**Comparing band gaps across crystals that contain zinc**

The following table covers 10 crystals that contain zinc. It shows their calculated band gaps, obtained with LDA in FLEUR. These results rest on structures relaxed with PBEsol, which is another method than the one used here. The mean atomic mass is not a calculated result. It follows directly from the formula of each crystal.

| crystal | mean atomic mass (u) | band gap (eV) |
|---|---|---|
| TiZnAu6 (P4/mmm) | 161.9 | 0.0 |
| Sc2ZnPb (P4/mmm) | 90.6 | 0.0 |
| MgZnCdSnO4 (Pmmm) | 48.1 | 0.0 |
| Mg2ZnTe3 (P-3m1) | 82.8 | 0.0 |
| MgZnSe2 (P-6m2) | 61.9 | 0.0 |
| Zn3BeTe4 (P3m1) | 89.4 | 1.4 |
| MgZnSnO4 (Imma) | 38.9 | 1.5 |
| ZnBeGaCuS4 (I-4) | 42.0 | 1.9 |
| Zn3BeS4 (P3m1) | 41.7 | 2.5 |
| Mg3ZnS4 (P-43m) | 33.3 | 2.8 |

Sc2ZnPb and Zn3BeTe4 have nearly the same mean atomic mass, 90.6 u and 89.4 u. Their values of band gap, however, differ clearly: 0.0 eV against 1.4 eV. Sorting the rows by mean atomic mass reveals a pattern. Crystals whose mean atomic mass is higher tend to have a band gap that is smaller, though not in every case. Zn3BeTe4 and MgZnCdSnO4 go against this tendency. Zn3BeTe4 has the higher mean atomic mass of the two (89.4 u and 48.1 u), but its band gap of 1.4 eV is larger than that of MgZnCdSnO4, which is 0.0 eV. The 3 crystals that contain sulfur have a mean band gap of 2.4 eV. For the rest, the mean is 0.4 eV.